Using GPAW 26.7.0 with r2SCAN, we obtained the minimum direct gap and formation energy of 11 crystals of space group Imm2, listed below. The mean atomic mass is not a calculated result but follows directly from the formula. Not all of these crystals are known to be makeable, since calculations of this kind cannot show that, and some exist only on paper.

```
crystal    minimum direct gap (eV)  formation energy (eV/atom)  mean atomic mass (u)
HfSi2SnO8                     3.78                       -2.65                  40.1
Na3PN2O6                      2.79                       -1.21                  18.7
Mg2CdSe2S                     2.63                       -1.27                  58.5
Al2BAsP2                      1.73                       -0.45                  33.6
Zn2CdSe2S                     1.68                       -0.85                  72.2
GaBiTeS2                      1.53                       -0.37                  94.1
Al2InSb3                      1.28                       -0.27                  89.0
MgZnHgTe3                     1.18                       -0.60                 112.2
ZrSi2Ge2C                     0.48                        0.05                  50.8
BaSrSn2S6                     0.30                       -1.21                  65.5
Al2B3Sb5                      0.29                        0.20                  69.5
```

The minimum direct gap ranges from 0.29 eV for Al2B3Sb5 to 3.78 eV for HfSi2SnO8. As a general tendency, the formation energy is lower in crystals whose minimum direct gap is larger. An exception appears for GaBiTeS2 and BaSrSn2S6, where GaBiTeS2 has the larger minimum direct gap (1.53 eV against 0.30 eV) but a higher formation energy (-0.37 eV/atom against -1.21 eV/atom).